**Crystals that contain tungsten and their band gap and effective hole mass**

The table below lists the band gap and effective hole mass of 10 crystals that contain tungsten, all calculated at the optB88-vdW level with CP2K. Before these calculations, the structures were relaxed using PBE+D3(BJ).

```
crystal    structure  band gap (eV)  hole mass (mₑ)
W2Te3Se        P-6m2           0.40           0.587
WMoSe4          Pmma           0.76           0.905
WMo3Se8         Imm2           0.77           0.865
WMoSe4          C2/m           0.80           0.862
WMo2Se4S2         Cm           0.82           0.833
WMoSe3S           Cm           0.82           0.826
W2TeSe3       Pmc2_1           0.83           0.902
W2Se3S            Cm           0.84           0.785
WMoTe4            Cm           0.84           1.196
WMoSe2S2          Pm           0.85           0.773
```

No crystal in the table exceeds WMoSe2S2 in band gap (0.85 eV), and none falls below W2Te3Se (0.40 eV). Within this table, the effective hole mass and the band gap show no clear relation to one another. For the other crystals the mean band gap is 0.81 eV, while for the 3 that contain tellurium it is 0.69 eV.